The table lists the density, mean nearest-neighbour distance and formation energy of 12 crystals that contain thallium, calculated with PET-OMat-S in UPET. The mean atomic mass is given for reference. It comes from the formula, not from the calculations.

```
crystal      structure  density (g/cm³)  mean nearest-neighbour distance (Å)  mean atomic mass (u)  formation energy (eV/atom)
ZnTl2Br4          P2_1             5.14                                 2.70                   113                      −1.042
InTlAsI           Fmmm             6.46                                 2.99                   130                      −0.212
RbTlCl3          Fm-3m             3.69                                 2.94                    79                      −1.444
AlTlAsP            R3m             5.43                                 2.52                    84                      −0.127
AlTl3            P-6m2             9.40                                 3.20                   160                       0.145
TlH3         ReO3 type             5.67                                 1.97                    52                       0.536
Ti6AlTlN2        Fm-3m             6.24                                 2.26                    55                      −0.877
Ga2Tl2Te3Se       Fmm2             6.67                                 2.79                   126                      −0.423
GaTlCo4Re2        R-3m            13.34                                 2.48                   110                       0.346
Zr2TlC        P6_3/mmc             8.85                                 2.53                   100                      −0.662
NbTl6AsSe8       P-43m             6.46                                 2.73                   127                      −0.423
TlAgI2          I4/mcm             6.60                                 3.10                   142                      −0.557
```

The mean nearest-neighbour distance is largest for AlTl3, at 3.20 Å, and smallest for TlH3, at 1.97 Å. The mean nearest-neighbour distance and the mean atomic mass tend to rise together. Where the mean nearest-neighbour distance is larger, the mean atomic mass is mostly higher. The tendency does not hold for RbTlCl3 and ZnTl2Br4. Although RbTlCl3 has the larger mean nearest-neighbour distance, 2.94 Å against 2.70 Å, its mean atomic mass of 79 u is lower than the 113 u of ZnTl2Br4.